Calculations with GFN1-xTB in tblite 0.8.0 gave the mean nearest-neighbour distance, transverse speed of sound and longitudinal speed of sound of 13 crystals of three elements shown in the table.

| crystal | structure | mean nearest-neighbour distance (Å) | transverse speed of sound (km/s) | longitudinal speed of sound (km/s) |
|---|---|---|---|---|
| B2PN | Amm2 | 1.57 | 5.441 | 10.2 |
| B3PN2 | Cmc2_1 | 1.66 | 8.552 | 13.5 |
| HfTi6C7 | R-3m | 2.14 | 4.626 | 8.2 |
| Al5BP6 | Cm | 2.26 | 4.076 | 7.5 |
| Si8GeSn | R3m | 2.43 | 3.537 | 6.5 |
| Be4CdTe5 | I-4m2 | 2.45 | 2.716 | 4.8 |
| GaInP2 | P3m1 | 2.46 | 2.773 | 5.2 |
| Ga4InAs5 | R3m | 2.48 | 2.242 | 4.2 |
| In3AsP2 | Cmc2_1 | 2.59 | 2.069 | 4.3 |
| In5As2P3 | C2 | 2.59 | 2.035 | 4.2 |
| In4As3P | R3m | 2.61 | 1.711 | 3.8 |
| Cu2ICl | R-3m | 2.70 | 2.050 | 4.3 |
| TaW12Mo | P-1 | 2.77 | 2.876 | 5.3 |

Among the crystals listed, transverse speed of sound is highest for B3PN2 and lowest for In4As3P, with 8.552 km/s and 1.711 km/s respectively. Transverse speed of sound and longitudinal speed of sound tend to rise together across the table.

Ga4InAs5 and Cu2ICl do not follow this tendency. The transverse speed of sound of Ga4InAs5 is higher (2.242 km/s vs. 2.050 km/s), yet its longitudinal speed of sound is lower than that of Cu2ICl (4.2 km/s vs. 4.3 km/s). Mean transverse speed of sound: 6.023 km/s for the 3 crystals that contain boron, 2.663 km/s for the rest.